The table lists shear modulus, longitudinal speed of sound, Poisson's ratio and elastic constant C13 for 15 crystals of three elements, all calculated at the PET-OMat-S level with UPET 0.3.1.

```
crystal	structure	shear modulus (GPa)	longitudinal speed of sound (km/s)	Poisson's ratio	C13 (GPa)
ZrMoN2	P-3m1	147.00	7.6	0.2605	213.38
NbRuN	P4/nmm	149.09	7.1	0.2694	150.51
CaMg2P2	P-3m1	40.39	6.9	0.2112	27.91
Ta4Nb3C7	R-3m	169.76	6.8	0.2631	212.50
Zr2TaN3	I4/mmm	108.79	6.5	0.3185	131.64
Ta4WN5	P-6m2	203.65	6.4	0.2520	176.19
Al4Ni3Cu	P4/mmm	67.49	6.4	0.3018	127.27
Hf2TaC3	P-3m1	185.37	6.2	0.2073	145.36
HfNbO4	P-4m2	69.73	5.5	0.3095	51.71
TiTa3Co8	P3m1	93.74	5.3	0.2996	122.14
Ta2NbMo3	P4/mmm	58.17	4.9	0.3776	155.46
Co5Ag6Ir	P3m1	43.68	4.2	0.3521	81.09
Na2AgN	P4/mmm	15.25	4.2	0.2917	10.72
MoSn3S8	R-3m	21.82	3.9	0.2268	15.83
SrGaAg2	R-3m	16.59	3.2	0.3239	18.79
```

The longitudinal speed of sound mostly follows the elastic constant C13: the higher the one, the higher the other, with some exceptions. Not every pair fits. Ta2NbMo3 has 155.46 GPa for the elastic constant C13 and CaMg2P2 has 27.91 GPa, but the longitudinal speed of sound of Ta2NbMo3 (4.9 km/s) is lower than that of CaMg2P2 (6.9 km/s). Splitting the table, the 3 crystals that contain silver give a mean longitudinal speed of sound of 3.9 km/s, and the remaining ones 6.1 km/s. Between SrGaAg2 (3.2 km/s) and ZrMoN2 (7.6 km/s) lies the whole spread of longitudinal speed of sound in this table.